For 15 crystals that contain cobalt, degree of spin polarisation near the Fermi level and net spin moment per atom were calculated with LDA (VWN) using FLEUR MaX-R8.1 and are tabulated below. Geometries come from a prior relaxation with PBEsol. Mean atomic masses follow from the formulas, not from the calculations.

<table>
<tr><th>crystal</th><th>mean atomic mass (u)</th><th>degree of spin polarisation (%)</th><th>net moment per atom (μB)</th></tr>
<tr><td>CoNi6Pt (R-3m)</td><td>76</td><td>56.1</td><td>0.6</td></tr>
<tr><td>Co3PtRh (R3m)</td><td>95</td><td>27.6</td><td>1.1</td></tr>
<tr><td>Fe7Co (Im-3m)</td><td>56</td><td>25.9</td><td>2.2</td></tr>
<tr><td>LaCo5 (P6/mmm)</td><td>72</td><td>75.3</td><td>1.1</td></tr>
<tr><td>MnCoPt2 (P3m1)</td><td>126</td><td>9.4</td><td>1.1</td></tr>
<tr><td>Co2Ni2Pt (R3m)</td><td>86</td><td>71.8</td><td>1.0</td></tr>
<tr><td>CdCoO2 (R-3m)</td><td>51</td><td>97.7</td><td>0.8</td></tr>
<tr><td>Fe5Co3NiPt (Amm2)</td><td>71</td><td>13.6</td><td>1.7</td></tr>
<tr><td>Al2CoNi3 (P4mm)</td><td>48</td><td>27.1</td><td>0.1</td></tr>
<tr><td>VCoAs2 (Pmn2_1)</td><td>65</td><td>8.2</td><td>0.4</td></tr>
<tr><td>CoNiPd (P-3m1)</td><td>75</td><td>70.5</td><td>0.9</td></tr>
<tr><td>Fe2Co (Fmmm)</td><td>57</td><td>29.6</td><td>2.2</td></tr>
<tr><td>Co2Mo (cubic Laves)</td><td>71</td><td>8.9</td><td>0.2</td></tr>
<tr><td>BeCo (CsCl type)</td><td>34</td><td>45.6</td><td>0.2</td></tr>
<tr><td>FeCo2Pt (Pmm2)</td><td>92</td><td>45.4</td><td>1.5</td></tr>
</table>

No clear link between net spin moment per atom and degree of spin polarisation near the Fermi level appears in these data. The highest degree of spin polarisation near the Fermi level belongs to CdCoO2, at 97.7 %. The lowest degree of spin polarisation near the Fermi level belongs to VCoAs2, at 8.2 %.